The table collects calculated density of states near the Fermi level, mean nearest-neighbour distance and Fermi velocity for 6 crystals with the bcc structure. The method was vdW-DF-cx, and the program VASP.

| crystal | DOS within 0.2 eV of the Fermi level (states/eV per atom) | mean nearest-neighbour distance (Å) | mean Fermi velocity (×10⁵ m/s) |
|---|---|---|---|
| Ta | 1.314 | 2.85 | 6.095 |
| Ti | 2.160 | 2.78 | 3.104 |
| Mo | 0.626 | 2.71 | 7.934 |
| Au | 0.283 | 2.82 | 14.036 |
| Nb | 1.507 | 2.85 | 5.612 |
| W | 0.450 | 2.73 | 8.253 |

Of all the crystals listed, Ti has the highest density of states near the Fermi level (2.160 states/eV per atom) and Au the lowest (0.283 states/eV per atom). Here Fermi velocity and density of states near the Fermi level put the crystals in exactly opposite orders, without a single exception.